Sheets that contain sulfur, ionisation energy, band gap and electron affinity

This table holds calculated ionisation energy, band gap and electron affinity for 11 sheets that contain sulfur. The method was r2SCAN+D4, and the program was VASP 6.6.1. The structures used here had been relaxed with PBE+D3(BJ).

| crystal | form | ionisation energy (eV) | band gap (eV) | electron affinity (eV) |
|---|---|---|---|---|
| Ga2SeS | 4 layers | 5.6 | 1.8 | 3.8 |
| Sb2S3 | single layer | 6.0 | 1.0 | 5.0 |
| Bi4Se5S | 2 layers | 5.8 | 0.7 | 5.0 |
| SI2O6 | 2 layers | 7.6 | 2.3 | 5.3 |
| In3TeSeS | 2 layers | 5.7 | 1.4 | 4.3 |
| GaS | 4 layers | 5.9 | 2.0 | 3.9 |
| MgAl2S4 | single layer | 5.6 | 2.6 | 3.0 |
| Bi2S3 | 2 layers | 6.3 | 1.0 | 5.2 |
| Bi4Te3S3 | single layer | 5.7 | 0.7 | 4.9 |
| Al2SeS | 2 layers | 6.1 | 2.0 | 4.0 |
| InS | 2 layers | 6.4 | 1.8 | 4.5 |

Ionisation energy and electron affinity tend to rise together in this table. An exception is Al2SeS. Its ionisation energy, 6.1 eV, is higher than that of Bi4Se5S, 5.8 eV, but its electron affinity, 4.0 eV, is smaller than the 5.0 eV of Bi4Se5S.